### Results for crystals that contain phosphorus: effective electron mass, volume per atom and minimum direct gap

For each of 7 crystals that contain phosphorus, the table gives the effective electron mass, volume per atom and minimum direct gap as calculated with WC in SIESTA 5.4.2.

| crystal | electron mass (mₑ) | volume per atom (Å³) | minimum direct gap (eV) |
|---|---|---|---|
| AlGa6As3P4 (R3m) | 0.09 | 21.6 | 0.96 |
| Ga4P3F3 (Cm) | 0.16 | 17.2 | 1.88 |
| Al2AsP (R3m) | 0.31 | 22.0 | 2.17 |
| BP (wurtzite) | 0.34 | 11.8 | 2.74 |
| TaPO5 (C2/c) | 0.81 | 12.7 | 3.55 |
| NbPO5 (C2/c) | 0.84 | 12.8 | 2.83 |
| VPO5 (C2/c) | 0.92 | 11.3 | 1.30 |

The volume per atom and the effective electron mass tend to move in opposite directions in this set. NbPO5 does not follow this: its volume per atom is larger than that of BP (12.8 Å³ against 11.8 Å³), yet its effective electron mass is larger (0.84 mₑ against 0.34 mₑ). Along VPO5 11.3 Å³, NbPO5 12.8 Å³, TaPO5 12.7 Å³, where one element moves down its group, the volume per atom follows no steady trend. The 3 crystals that contain oxygen have a mean volume per atom of 12.3 Å³, the others a mean of 18.1 Å³.